## Table of elastic constant C13 and maximum zone-centre phonon frequency without LO shift for crystals that contain cadmium

This table gives the elastic constant C13 and maximum zone-centre phonon frequency without LO shift for 11 crystals that contain cadmium. The values come from calculations with PBEsol, done in VASP 6.6.1.

| crystal | structure | C13 (GPa) | max. phonon at Γ, no LO shift (cm⁻¹) |
|---|---|---|---|
| Mg2Cd2HgTe5 | R3m | 27 | 269 |
| Cd4TeSeS2 | P3m1 | 38 | 285 |
| Cd2TeSe | I-42d | 41 | 183 |
| Cs2Cd2I3Br3 | R-3m | 19 | 155 |
| Mg2ZnCdSe4 | R-3m | 44 | 305 |
| Cd6SeS5 | P3m1 | 43 | 294 |
| MnCdCoSi | P4mm | 102 | 385 |
| ZnCdO2 | P-4m2 | 116 | 495 |
| CdSnSb2 | P3m1 | 25 | 181 |
| Cd2HgSe3 | I-4m2 | 46 | 183 |
| TiCdCu2S4 | I-42m | 74 | 414 |

Of all crystals in the table, ZnCdO2 has the highest elastic constant C13, at 116 GPa. The lowest elastic constant C13 belongs to Cs2Cd2I3Br3, at 19 GPa. In most cases, a higher elastic constant C13 goes with a higher maximum zone-centre phonon frequency without LO shift. Compare Cd2HgSe3 with Cd4TeSeS2. The elastic constant C13 is higher for Cd2HgSe3 (46 GPa) than for Cd4TeSeS2 (38 GPa). Still, the maximum zone-centre phonon frequency without LO shift of Cd2HgSe3 is lower, at 183 cm⁻¹ against 285 cm⁻¹. These calculations do not show whether all of these crystals can be made. Some exist only on paper.